Table of densities of states near the Fermi level for crystals that contain rhodium

I ran LDA calculations in Quantum ESPRESSO for 11 crystals that contain rhodium, and the table collects the resulting densities of states near the Fermi level. For the structures themselves, a relaxation with PBEsol was done first, and these calculations start from it. The mean atomic mass column comes from the chemical formula alone, not from the calculations.

```
crystal     structure  mean atomic mass (u)  DOS within 0.2 eV of the Fermi level (states/eV per atom)
Al4CuRh        P4/mmm                    46                                                        0.5
Sr2RhO4        I4/mmm                    49                                                        0.6
TiNbAl2Rh4       Pmm2                    76                                                        0.7
NbCo2Rh        P4/mmm                    78                                                        0.8
PtRhMo2          Pmm2                   122                                                        0.9
AlFePdRh         Pmmm                    73                                                        1.0
CoRhRu2          Pmm2                    91                                                        1.2
PtRhRu2        I4/mmm                   125                                                        1.2
RhPb        CsCl type                   155                                                        1.2
PtRhIr2        I4/mmm                   171                                                        1.3
CoRh             R-3m                    81                                                        1.6
```

- If you compare densities of states near the Fermi level and mean atomic masses, the crystals with the higher densities of states near the Fermi level mostly also have the higher mean atomic masses.
- CoRh goes against this. Its density of states near the Fermi level is higher than that of PtRhRu2 (1.6 states/eV per atom against 1.2 states/eV per atom), yet its mean atomic mass is lower (81 u against 125 u).
- Averaged over the 3 entries that contain aluminium, the density of states near the Fermi level is 0.7 states/eV per atom, compared with 1.1 states/eV per atom for the remaining ones.